To get a feel for how such data can be read, we start from a table of 7 crystals that contain strontium. Their density, mean nearest-neighbour distance and minimum direct gap were calculated with HSE06 in VASP. The mean atomic mass in the table is not a result of the calculations. It follows directly from the chemical formula.

\begin{tabular}{lrrrrr}
\hline
crystal & structure & density (g/cm³) & mean atomic mass (u) & mean nearest-neighbour distance (Å) & minimum direct gap (eV) \\
\hline
SrMg2Sb2 & P-3m1 & 4.17 & 75.95 & 2.97 & 2.161 \\
Sr2CaS3 & P-3m1 & 3.31 & 51.92 & 2.95 & 4.065 \\
Sr2CaTe3 & P-3m1 & 4.62 & 99.69 & 3.28 & 3.337 \\
SrGe2PbO6 & Fm-3m & 8.00 & 53.61 & 2.07 & 1.893 \\
SrZnO2 & R-3m & 4.03 & 46.25 & 1.95 & 4.419 \\
Sr3CdO4 & Pm-3m & 5.63 & 54.91 & 2.53 & 2.092 \\
Sr2CaSe3 & P-3m1 & 4.28 & 75.37 & 3.06 & 3.817 \\
\hline
\end{tabular}

If we sort the table by mean nearest-neighbour distance, Sr2CaTe3 comes out on top with 3.28 Å, and SrZnO2 sits at the bottom with 1.95 Å. As a rule of thumb for this table, a higher mean atomic mass mostly comes with a larger mean nearest-neighbour distance, even if not every pair of crystals follows it. An exception can be found in SrMg2Sb2 and Sr2CaSe3. With 75.95 u, SrMg2Sb2 has a higher mean atomic mass than Sr2CaSe3 with 75.37 u, yet its mean nearest-neighbour distance (2.97 Å) is smaller than the mean nearest-neighbour distance of Sr2CaSe3 (3.06 Å). A clean comparison is possible when only one element changes, moving down a group of the periodic table. In the series Sr2CaS3 2.95 Å, Sr2CaSe3 3.06 Å, Sr2CaTe3 3.28 Å, the mean nearest-neighbour distance rises at every step.